**Table of band gaps for crystals that contain antimony**

For 8 crystals that contain antimony, we report the band gaps as obtained from calculations with PBE+D3(BJ), run in SIESTA. Structural relaxation was done in a separate, earlier step with PBEsol, and the values here were computed on the resulting structures. The mean atomic mass is included for reference and comes from the formula, not from the calculations.

<table>
<tr><th>crystal</th><th>band gap (eV)</th><th>mean atomic mass (u)</th></tr>
<tr><td>Ga3InSb4 (P-4m2)</td><td>0.000</td><td>101.38</td></tr>
<tr><td>In4Sb2AsP (R3m)</td><td>0.000</td><td>101.09</td></tr>
<tr><td>Ga4Sb2AsP (R3m)</td><td>0.000</td><td>78.54</td></tr>
<tr><td>Ga3SbAsP (Cm)</td><td>0.540</td><td>72.80</td></tr>
<tr><td>Al4Sb2AsP (R3m)</td><td>0.601</td><td>57.17</td></tr>
<tr><td>Al2SbP (R3m)</td><td>0.479</td><td>51.67</td></tr>
<tr><td>Al3SbAsP (Cm)</td><td>0.901</td><td>51.43</td></tr>
<tr><td>ZnSb2O6 (P4_2/mnm)</td><td>0.643</td><td>44.99</td></tr>
</table>

A close match in mean atomic mass does not imply a close match in band gap, as the comparison of Al2SbP and Al3SbAsP shows: their mean atomic masses are 51.67 u and 51.43 u, their band gaps 0.479 eV and 0.901 eV. The mean atomic masses and band gaps in the table broadly move in opposite directions, so that a crystal with a higher mean atomic mass usually has a smaller band gap. One departure from this trend is Ga3SbAsP: its mean atomic mass of 72.80 u is higher than that of Al2SbP (51.67 u), yet its band gap, 0.540 eV, is larger than the 0.479 eV of Al2SbP. The mean band gap is 0.660 eV among the 3 crystals that contain aluminium and 0.237 eV among the rest.

The band gaps in this data set were calculated with PBE+D3(BJ), which usually gives values smaller than those measured. The calculations say nothing about whether each of these crystals can be made, and a number of them exist only on paper.